Calculations with r2SCAN, run in the unnamed code, provide the distance to the site's neighbours and change in volume per atom of the 10 point defects in crystals that contain hafnium in the table below.

```
crystal     crystal structure                      defect  mean distance to neighbours (Å)  change in volume (%)
Hf5Te4                   I4/m  Se-doped, cell of 27 atoms                             2.80                −1.077
Hf2AlPt2Sb              I-42d  Ta-doped, cell of 24 atoms                             2.94                −0.607
Hf3InN4                 Pm-3m  Sc-doped, cell of 64 atoms                             2.30                −0.072
HfTiO4                 Pmc2_1  Ta-doped, cell of 24 atoms                             1.92                −0.032
HfTaN2                   Amm2                    16.7% Zr                             2.26                 0.292
ZrHfC2                   R-3m   B-doped, cell of 64 atoms                             2.37                 0.300
Hf3Ge3N8                 Imm2   O-doped, cell of 28 atoms                             2.14                 0.446
HfTiPb2O6                I4mm                    12.5% Bi                             2.60                 0.466
ZrHfN                  Pmn2_1   C-doped, cell of 24 atoms                             2.28                 0.854
Zr4Hf                   P-6m2                     16.7% Y                             3.27                 1.119
```

Knowing the change in volume per atom of a crystal in this table tells us little about its distance to the site's neighbours. The smallest distance to the site's neighbours belongs to Ta-doped HfTiO4 (1.92 Å), the largest distance to the site's neighbours to Zr4Hf with 16.7% Y (3.27 Å). Crystals that contain nitrogen, 4 in this table, reach a mean distance to the site's neighbours of 2.25 Å, while the others average 2.65 Å.